Calculated effective hole mass and formation energy of crystals that contain hafnium

We used VASP 6.6.1 with PBE to calculate the effective hole mass and formation energy of 9 crystals that contain hafnium. The table shows the values. The column for mean atomic mass is derived from the formula alone.

| crystal | mean atomic mass (u) | hole mass (mₑ) | formation energy (eV/atom) |
|---|---|---|---|
| HfSn5C6 (P31m) | 70.34 | 0.4 | 0.593 |
| HfTl2As2S6 (P-3) | 84.50 | 0.6 | -0.623 |
| Hf4Ni4SiGe3 (P-43m) | 99.56 | 0.5 | -0.759 |
| NaLaHf2S6 (Amm2) | 71.12 | 0.7 | -1.544 |
| HfPbO3 (I4/m) | 86.74 | 1.2 | -2.534 |
| Mg2HfGeO6 (Cc) | 39.57 | 7.2 | -2.540 |
| Sr2HfSnO6 (Fm-3m) | 56.84 | 1.2 | -2.798 |
| Sr2HfTiO6 (P4/m) | 49.76 | 1.3 | -3.261 |
| ZrHf2TiO8 (Pmm2) | 52.01 | 2.9 | -3.315 |

The formation energy is highest for HfSn5C6 and lowest for ZrHf2TiO8. Where the effective hole mass is larger, the formation energy is usually lower.

Compare Mg2HfGeO6 and Sr2HfTiO6. The effective hole mass is 7.2 mₑ for Mg2HfGeO6 and 1.3 mₑ for Sr2HfTiO6. The formation energy of Mg2HfGeO6, -2.540 eV/atom, is nevertheless higher than that of Sr2HfTiO6, -3.261 eV/atom. The 5 crystals that contain oxygen have a mean formation energy of -2.890 eV/atom. The others have a mean of -0.583 eV/atom. The calculations say nothing about whether each of these crystals can be made. Some are known only on paper.